# Crystals that contain selenium, with entropy at 298 K and heat capacity at 300 K

Below are 19 crystals that contain selenium, each with its entropy at 298 K and heat capacity at 300 K as calculated with PET-OMAD-S in UPET 0.3.1.

```
crystal	structure	entropy at 298 K (J/(K·mol of atoms))	isobaric heat capacity at 300 K (J/(K·mol of atoms))
Rb2Se	antifluorite	53.22	25.18
CdPbTeSe	R3m	50.30	26.97
Ba2TeSe	P4/mmm	49.52	25.22
K8Se3S	Pm-3m	43.61	25.43
KNaSe	half-Heusler	42.59	25.54
Cd4Se3S	P-43m	41.83	23.90
GaAgSe2	I-42d	41.23	23.96
RbScSe2	R-3m	39.47	24.58
Zn2CdSe3	I-4m2	38.77	23.96
Cu2HgSiSe4	I-42m	38.77	23.52
HgAl2Se4	I-4	36.75	23.17
NaScSe2	R-3m	35.35	24.32
MgSe	R3m	34.17	23.12
SiSe2	Cc	34.08	22.51
NaLiSe	half-Heusler	33.39	23.86
Ca2SeS	P4/mmm	31.97	23.99
NiAsSe	P2_13	31.27	23.83
NaLi7Se4	P-43m	27.36	22.88
Be2TeSe	P-4m2	24.55	20.40
```

The entropy at 298 K ranges from 24.55 J/(K·mol of atoms) for Be2TeSe up to 53.22 J/(K·mol of atoms) for Rb2Se. Crystals with a higher entropy at 298 K mostly have a higher heat capacity at 300 K too. Compare Cu2HgSiSe4 and Ca2SeS. The entropy at 298 K of Cu2HgSiSe4 is higher, 38.77 J/(K·mol of atoms) against 31.97 J/(K·mol of atoms), but its heat capacity at 300 K is lower: 23.52 J/(K·mol of atoms) against 23.99 J/(K·mol of atoms).